# Table of longitudinal speed of sound and transverse speed of sound for crystals of two elements

All 11 crystals of two elements in the table were run through MACE with MACE-MPA-0 to obtain their longitudinal speed of sound and transverse speed of sound.

| crystal | longitudinal speed of sound (km/s) | transverse speed of sound (km/s) |
|---|---|---|
| MgCd (Pmma) | 3.38 | 1.8 |
| Ta2B (CdI2 type) | 5.16 | 2.3 |
| Fe3W (Fm-3m) | 5.18 | 2.6 |
| CuRu (P4/mmm) | 5.20 | 2.4 |
| Co3Ag (Cu3Au type) | 5.32 | 2.8 |
| Nb3Pt (Pm-3n) | 5.36 | 2.8 |
| Co2Ir (P3m1) | 5.60 | 3.1 |
| CoRh (Amm2) | 5.72 | 3.0 |
| CoRu7 (P-6m2) | 7.02 | 4.0 |
| NbO2 (P4_2/mnm) | 7.60 | 3.6 |
| TiN (rock salt) | 9.25 | 5.5 |

As a rule, though with exceptions, the transverse speed of sound is higher in crystals whose longitudinal speed of sound is higher. Not every pair follows the tendency. The longitudinal speed of sound of CuRu is higher than that of Fe3W (5.20 km/s versus 5.18 km/s), while its transverse speed of sound of 2.4 km/s is lower than the 2.6 km/s of Fe3W.